Table of lattice parameter a and density for crystals with the rutile structure

This table gives 6 crystals with the rutile structure with their lattice parameter a and density, calculated in VASP with HSE06. The mean atomic mass column comes from the formula, not from the calculations.

| crystal | a (Å) | density (g/cm³) | mean atomic mass (u) |
|---|---|---|---|
| RuS2 | 5.277 | 5.4 | 55.06 |
| RuO2 | 4.449 | 7.2 | 44.36 |
| SnO2 | 4.760 | 6.9 | 50.24 |
| SiO2 | 4.177 | 4.3 | 20.03 |
| RuSe2 | 5.576 | 7.2 | 86.34 |
| ZrO2 | 4.857 | 5.3 | 41.07 |

A higher mean atomic mass generally goes with a larger lattice parameter a here, though not in every case. RuO2 and ZrO2 go against this: RuO2 has the higher mean atomic mass (44.36 u against 41.07 u) but the smaller lattice parameter a (4.449 Å against 4.857 Å). Of all entries, RuSe2 has the largest lattice parameter a, 5.576 Å, and SiO2 the smallest lattice parameter a, 4.177 Å.